Computed longitudinal speed of sound and heat capacity at 300 K across crystals that contain antimony

The table below lists the longitudinal speed of sound and heat capacity at 300 K of 16 crystals that contain antimony, calculated with PET-OMAD-S in UPET 0.3.1.

| crystal | structure | longitudinal speed of sound (km/s) | isobaric heat capacity at 300 K (J/(K·mol of atoms)) |
|---|---|---|---|
| Ca2Mg3CdSb4 | Cm | 4.066 | 24 |
| NaLi5Sb2 | P3m1 | 4.164 | 23 |
| In2SbP | P3m1 | 3.860 | 24 |
| AlGaInSb3 | Imm2 | 3.855 | 24 |
| Ga3SbAs2 | I-4m2 | 4.346 | 24 |
| AlIn2Sb2As | I-4m2 | 3.939 | 24 |
| Mg4Ag4BiSb3 | P-43m | 3.479 | 25 |
| Al4Sb3P | P-43m | 4.969 | 22 |
| Ta3NbRu4Sb4 | P-43m | 4.886 | 24 |
| V3Sb | Pm-3n | 6.064 | 23 |
| PdSbS | P2_13 | 4.471 | 24 |
| Ga4SbAs3 | I-42m | 4.489 | 24 |
| MgAuSb | half-Heusler | 3.449 | 25 |
| Ga3InSb4 | P-4m2 | 3.712 | 24 |
| InSb | wurtzite | 3.533 | 24 |
| Sc4Bi3Sb | Pm-3m | 3.841 | 24 |

By and large, heat capacity at 300 K decreases as longitudinal speed of sound increases across these crystals. Against the tendency, Ta3NbRu4Sb4 shows a higher longitudinal speed of sound than NaLi5Sb2 (4.886 km/s vs. 4.164 km/s), while its heat capacity at 300 K is higher (24 J/(K·mol of atoms) vs. 23 J/(K·mol of atoms)). At the top of the longitudinal speed of sound range sits V3Sb with 6.064 km/s. At the bottom is MgAuSb with 3.449 km/s.